The table below lists the density and mean nearest-neighbour distance of 19 crystals of four elements, as calculated with PBE in GPAW. Unlike the other columns, the mean atomic mass is not calculated but obtained from the formula of each crystal. Volumes calculated with PBE tend to be slightly larger than measured ones, so the densities are slightly too low.

| crystal | structure | density (g/cm³) | mean nearest-neighbour distance (Å) | mean atomic mass (u) |
|---|---|---|---|---|
| CsSrI2Cl | Pm | 3.500 | 3.196 | 102 |
| Rb3KSeS4 | R3m | 2.704 | 2.812 | 56 |
| Zn4CdTe4Se | P4mm | 5.107 | 2.808 | 96 |
| GaInTeSe | P4_2/mcm | 5.627 | 2.756 | 98 |
| CaZnAsI | Pmm2 | 3.504 | 2.683 | 77 |
| Cs4Ga3BSe12 | P1 | 4.113 | 2.596 | 85 |
| NaLiSc2S4 | P4/mmm | 2.803 | 2.561 | 31 |
| Cs2Zn3TeN2 | P6/mmm | 4.091 | 2.500 | 77 |
| Ta4Nb4P7C | Imm2 | 8.880 | 2.461 | 83 |
| MgZnSeS | P3m1 | 3.568 | 2.453 | 50 |
| ZnAl2P2I2 | C2 | 3.620 | 2.439 | 62 |
| Au4SnPbP4 | Amm2 | 9.551 | 2.415 | 124 |
| Nb4AlGaC2 | P-6m2 | 7.011 | 2.352 | 62 |
| Nb8Al2C3N3 | P-3m1 | 7.103 | 2.265 | 55 |
| ZrTiVN3 | P3m1 | 6.332 | 2.143 | 39 |
| InHClF | Pmmm | 3.465 | 2.107 | 43 |
| FeCo2NiB4 | Pm | 7.268 | 1.960 | 34 |
| TiSiN2O | Cc | 2.753 | 1.726 | 24 |
| CoH2SeO5 | C2/c | 3.638 | 1.496 | 24 |

The mean nearest-neighbour distance is largest for CsSrI2Cl, which reaches 3.196 Å, and smallest for CoH2SeO5, which has 1.496 Å. A higher mean atomic mass is generally accompanied by a larger mean nearest-neighbour distance in this table.

One exception is Au4SnPbP4. Its mean atomic mass of 124 u exceeds the 56 u of Rb3KSeS4, while its mean nearest-neighbour distance, at 2.415 Å, is smaller than that of Rb3KSeS4, at 2.812 Å. Nb4AlGaC2 and NaLiSc2S4 provide another counterexample. With 62 u against 31 u, Nb4AlGaC2 has the higher mean atomic mass of the two, but its mean nearest-neighbour distance, 2.352 Å, is smaller than the value of 2.561 Å for NaLiSc2S4.